Computed lattice parameter c, density and minimum direct gap across crystals of space group Fmmm

Listed below are the lattice parameter c, density and minimum direct gap of 9 crystals of space group Fmmm. The numbers come from calculations with PBEsol as the method and GPAW 26.7.0 as the code.

```json
[
  {"crystal": "SiGeO4", "c (Å)": 13.53, "density (g/cm³)": 2.3, "minimum direct gap (eV)": 3.7},
  {"crystal": "SnSiO4", "c (Å)": 14.89, "density (g/cm³)": 2.5, "minimum direct gap (eV)": 2.4},
  {"crystal": "HfSiO4", "c (Å)": 15.05, "density (g/cm³)": 3.1, "minimum direct gap (eV)": 4.3},
  {"crystal": "Rb2Ni3S4", "c (Å)": 13.56, "density (g/cm³)": 4.1, "minimum direct gap (eV)": 0.9},
  {"crystal": "Rb2Pd3S4", "c (Å)": 13.28, "density (g/cm³)": 4.7, "minimum direct gap (eV)": 1.2},
  {"crystal": "BaTeSe", "c (Å)": 9.74, "density (g/cm³)": 5.6, "minimum direct gap (eV)": 1.0},
  {"crystal": "Rb2Pt3S4", "c (Å)": 12.85, "density (g/cm³)": 6.6, "minimum direct gap (eV)": 1.4},
  {"crystal": "Cs2PdPt2Se4", "c (Å)": 13.90, "density (g/cm³)": 7.0, "minimum direct gap (eV)": 0.8},
  {"crystal": "GaTlTeSe", "c (Å)": 11.72, "density (g/cm³)": 7.3, "minimum direct gap (eV)": 0.2}
]
```

The density and the minimum direct gap move mostly in opposite directions: a higher density usually goes with a smaller minimum direct gap. Compare Rb2Pt3S4 with Rb2Ni3S4: although Rb2Pt3S4 has the higher density, 6.6 g/cm³ as opposed to 4.1 g/cm³, its minimum direct gap (1.4 eV) is larger than that of Rb2Ni3S4 (0.9 eV). For the 3 crystals that contain oxygen, the minimum direct gap averages 3.5 eV. The others average 0.9 eV. For Rb2Ni3S4 0.9 eV, Rb2Pd3S4 1.2 eV, Rb2Pt3S4 1.4 eV, each step down the group brings an increase in minimum direct gap.